Table: effective electron mass, density and volume per atom of crystals that contain silver

Below are the effective electron mass, density and volume per atom of 17 crystals that contain silver. All values come from PBEsol calculations run in GPAW 26.7.0.

| crystal | structure | electron mass (mₑ) | density (g/cm³) | volume per atom (Å³) |
|---|---|---|---|---|
| NaAgB2H8 | P3m1 | 0.662 | 2.01 | 11.042 |
| LaYAg2W4O16 | C2 | 1.291 | 7.62 | 13.031 |
| NaBeAgF4 | P6_3 | 0.607 | 3.84 | 13.338 |
| Ag2GePbO4 | Ama2 | 1.028 | 7.87 | 14.767 |
| Cs3RbAg2Bi2F12 | P-4m2 | 0.694 | 5.57 | 20.057 |
| Zn2GaAgS4 | Pmn2_1 | 0.155 | 4.48 | 20.222 |
| Ag3AsS3 | R3c | 0.457 | 5.72 | 20.528 |
| Ag4SO | P-43m | 0.394 | 6.35 | 20.886 |
| Sc2CuAgS4 | I-4 | 0.874 | 3.73 | 21.694 |
| Ag3AsSe3 | R3c | 0.379 | 6.79 | 22.199 |
| In2Ag2GeS6 | Cc | 0.178 | 4.75 | 22.589 |
| Al2CuAgSe4 | I-4 | 0.112 | 4.94 | 22.724 |
| Na6LiAgS4 | C2/m | 0.347 | 2.31 | 22.815 |
| CsAg3Cl4 | Pm-3m | 0.284 | 4.84 | 25.666 |
| Cs2LiAgCl4 | P4mm | 0.386 | 3.75 | 28.923 |
| AlGaAg2Te4 | I-4 | 0.072 | 5.74 | 29.771 |
| Rb5AgTe3 | P-62m | 0.243 | 3.58 | 47.313 |

At 1.291 mₑ, the effective electron mass of LaYAg2W4O16 is the largest in the set. The effective electron mass of AlGaAg2Te4, 0.072 mₑ, is the smallest. In general, a larger effective electron mass goes with a smaller volume per atom in this table. The tendency does not hold for Cs2LiAgCl4 and Zn2GaAgS4. Although Cs2LiAgCl4 has a larger effective electron mass (0.386 mₑ against 0.155 mₑ), its volume per atom is larger (28.923 Å³ against 20.222 Å³). The comparison of Ag2GePbO4 with NaAgB2H8 gives another exception. Although Ag2GePbO4 has a larger effective electron mass (1.028 mₑ versus 0.662 mₑ), its volume per atom is larger: 14.767 Å³ against 11.042 Å³ for NaAgB2H8. Splitting the table, the 3 crystals that contain oxygen give a mean effective electron mass of 0.904 mₑ and the others a mean of 0.389 mₑ.